Change in volume per atom and distance to the site's neighbours of point defects in crystals that contain arsenic

The table below lists the change in volume per atom and distance to the site's neighbours of 12 point defects in crystals that contain arsenic. All values were calculated with r2SCAN in VASP.

```
crystal     crystal structure                      defect  change in volume (%)  mean distance to neighbours (Å)
ThSc3As4                Pm-3m                      25% Sn                 5.075                            2.889
SrIn2As2             P6_3/mmc  Pb-doped, cell of 30 atoms                 1.850                            2.838
In5As2P3                 Imm2  Pb-doped, cell of 30 atoms                 1.680                            2.748
In5As4P                   R3m  Sb-doped, cell of 30 atoms                 1.480                            2.778
Ga3In3As5P               Pmm2                       20% S                 0.837                            2.566
TaNbAs2                  Imm2                    11.1% Zr                 0.810                            2.669
Ga6SbAs5                 P3m1  Si-doped, cell of 36 atoms                 0.546                            2.434
In4As3P                   R3m   S-doped, cell of 32 atoms                 0.523                            2.663
AlAs              zinc blende   P-doped, cell of 54 atoms                 0.310                            2.524
In2AsP                   P3m1                    16.7% Si                −0.237                            2.625
GaAs              zinc blende                    6.25% Si                −0.280                            2.383
GaIn5As3N3               P31m                      20% Ge                −0.813                            2.506
```

On the whole, the change in volume per atom tends to be larger where the distance to the site's neighbours is larger. In2AsP with 16.7% Si and Si-doped Ga6SbAs5 go against this tendency. In2AsP with 16.7% Si has the larger distance to the site's neighbours of the two (2.625 Å against 2.434 Å), but its change in volume per atom (−0.237 %) is smaller than that of Si-doped Ga6SbAs5 (0.546 %). Likewise, S-doped In4As3P does not follow the pattern when it is compared with Ga3In3As5P with 20% S. With 2.663 Å for S-doped In4As3P and 2.566 Å for Ga3In3As5P with 20% S, S-doped In4As3P has the larger distance to the site's neighbours, but its change in volume per atom is smaller (0.523 % against 0.837 %). Of the crystals in the table, ThSc3As4 with 25% Sn has the largest change in volume per atom, at 5.075 %, and GaIn5As3N3 with 20% Ge has the smallest change in volume per atom, at −0.813 %. The 4 crystals that contain gallium have a mean change in volume per atom of 0.073 %, while the others have a mean change in volume per atom of 1.436 %.